Mean nearest-neighbour distance and density of crystals that contain phosphorus

Calculated values of the mean nearest-neighbour distance and density for 9 crystals that contain phosphorus are collected in the table. The calculations used PET-OMat-S in UPET 0.3.1. Mean atomic masses come straight from the formula, not from the calculations.

```
crystal           mean atomic mass (u)  mean nearest-neighbour distance (Å)  density (g/cm³)
In4BiAsP2 (P1)                  100.64                               2.6407              5.5
GaIn4As4P (Cm)                   85.97                               2.5939              5.1
Cu6BiPS8 (F-43m)                 54.86                               2.2585              4.8
CaPd2P2 (I4/mmm)                 62.97                               2.4971              6.2
AlGa3As2P2 (Pm)                  55.99                               2.4054              4.2
Eu3BiP (P-6m2)                  139.17                               2.9840              5.8
MgCdPCl (Pmm2)                   50.78                               2.4978              3.1
YCd4PO4 (P4/mmm)                 63.35                               2.3469              6.2
In2B2AsP3 (Pmm2)                 52.39                               2.1850              4.7
```

In most cases, a crystal with a higher density also has a higher mean atomic mass. Compare CaPd2P2 with In4BiAsP2. The density of CaPd2P2 is higher (6.2 g/cm³ against 5.5 g/cm³), while its mean atomic mass is lower (62.97 u against 100.64 u). Density is mean atomic mass over volume per atom. So even though In4BiAsP2 has heavier atoms than CaPd2P2, their larger volume, 30.39 Å³ per atom against 16.98 Å³, makes it the less dense of the two.